Below, 14 films with (010) faces with their surface energy, mean nearest-neighbour distance, ionisation energy and electron affinity, each value calculated at the r2SCAN level in VASP.

| crystal | crystal structure | film | surface energy (J/m²) | mean nearest-neighbour distance (Å) | ionisation energy (eV) | electron affinity (eV) |
|---|---|---|---|---|---|---|
| GaAlN2(010) | Cm | 7.9 Å | 2.3 | 1.856 | 5.9 | 3.267 |
| NbVO5(010) | Cm | 7.4 Å | 0.5 | 1.734 | 7.3 | 4.978 |
| Al2BAs3(010) | Imm2 | 11.4 Å | 1.1 | 2.229 | 4.8 | 3.980 |
| AlB2N3(010) | Cc | 8.0 Å | 2.4 | 1.505 | 5.5 | 2.489 |
| Al2In2BP5(010) | Cm | 5.8 Å | 0.8 | 2.220 | 5.5 | 4.882 |
| V2O5(010) | Pmmn | 11.6 Å | 0.8 | 1.698 | 6.9 | 5.468 |
| Ta2O5(010) | Cmmm | 19.5 Å | 0.8 | 1.933 | 5.9 | 4.489 |
| CaCl2(010) | Pnnm | 9.7 Å | 0.3 | 2.698 | 8.1 | 2.171 |
| Na2CuF4(010) | P2_1/c | 13.8 Å | 0.6 | 2.004 | 5.5 | 3.822 |
| B4PN3(010) | Cm | 6.8 Å | 1.1 | 1.574 | 5.9 | 4.253 |
| TaNbP2(010) | Pc | 9.4 Å | 2.4 | 2.470 | 4.0 | 3.992 |
| IrAs2(010) | P2_1/c | 12.2 Å | 1.5 | 2.409 | 5.1 | 4.967 |
| ScTaO4(010) | P-1 | 10.2 Å | 2.1 | 1.966 | 3.8 | 0.843 |
| AlGa2B3N6(010) | Cm | 4.3 Å | 1.5 | 1.579 | 5.1 | 3.993 |

The 4 crystals that contain nitrogen have a mean surface energy of 1.8 J/m², the rest a mean of 1.1 J/m². Sorting by ionisation energy roughly reverses the order by surface energy, with a higher ionisation energy usually meaning a lower surface energy. GaAlN2(010) and Al2BAs3(010) do not fit the tendency. The ionisation energy of GaAlN2(010) is higher (5.9 eV against 4.8 eV), while its surface energy is higher (2.3 J/m² against 1.1 J/m²). B4PN3(010) and Na2CuF4(010) are another exception: B4PN3(010) has the higher ionisation energy (5.9 eV against 5.5 eV), yet its surface energy is higher (1.1 J/m² against 0.6 J/m²).